### Calculated density and mean nearest-neighbour distance for crystals of space group Pm

For this comparison I took 12 crystals of space group Pm and calculated their density and mean nearest-neighbour distance with PBEsol, using VASP 6.6.1. I include the mean atomic mass for reference. It depends only on the formula.

| crystal | density (g/cm³) | mean atomic mass (u) | mean nearest-neighbour distance (Å) |
|---|---|---|---|
| CuAg5Bi2 | 11.084 | 128 | 2.823 |
| Pd3PtSi3Ge | 9.315 | 84 | 2.440 |
| HfNb3Si4 | 7.622 | 71 | 2.510 |
| ZnIn6SiN8 | 6.458 | 56 | 2.022 |
| GaInSb2N4 | 6.143 | 61 | 2.004 |
| Mg3ZnGe4Te12 | 5.641 | 98 | 2.772 |
| AlGa3BiAs3 | 5.594 | 84 | 2.490 |
| Ga2InBAs4 | 5.461 | 71 | 2.293 |
| MgZn3Te4 | 5.176 | 91 | 2.646 |
| ScVAlAs | 5.038 | 49 | 2.562 |
| Ti4AlSiC2 | 4.291 | 34 | 2.163 |
| Al5InSbAs5 | 4.175 | 62 | 2.491 |

The mean nearest-neighbour distances range from 2.004 Å for GaInSb2N4 up to 2.823 Å for CuAg5Bi2. The mean nearest-neighbour distance and the mean atomic mass largely move in step: the larger the one, the higher the other, as a rule. The tendency does not hold for ScVAlAs compared with Ga2InBAs4. Although the mean nearest-neighbour distance of ScVAlAs is larger (2.562 Å against 2.293 Å), its mean atomic mass, 49 u, is lower than the 71 u of Ga2InBAs4.